# Computed band gap and electron affinity across films that contain zirconium

So far, 6 films that contain zirconium have been calculated with PBE in SIESTA, and their band gap and electron affinity are listed in the table. The crystal structures used here had been relaxed beforehand with PBEsol.

| crystal | crystal structure | film | band gap (eV) | electron affinity (eV) |
|---|---|---|---|---|
| ZrHfO4(001) | P2_1 | 10.4 Å | 3.33 | 1.0 |
| SrZrO3(001) | Pnma | 5.8 Å | 3.57 | 1.4 |
| Sr2ZrTiO6(100) | I4/m | 8.4 Å | 2.96 | 2.7 |
| ZrO2(100) | Pca2_1 | 10.5 Å | 3.53 | 3.6 |
| BaZrS3(001) | Pnma | 3.5 Å | 0.59 | 3.9 |
| ZrGeO4(010) | Cmmm | 16.7 Å | 0.90 | 6.1 |

With some exceptions, the crystals whose band gap is larger show a smaller electron affinity. Against this trend, SrZrO3(001) has a larger band gap than ZrHfO4(001) (3.57 eV and 3.33 eV), but its electron affinity of 1.4 eV is larger than the 1.0 eV of ZrHfO4(001). With almost equal band gaps, 3.57 eV for SrZrO3(001) and 3.53 eV for ZrO2(100), the two still differ in electron affinity: 1.4 eV against 3.6 eV. For band gap, the range runs from 0.59 eV for BaZrS3(001) up to 3.57 eV for SrZrO3(001).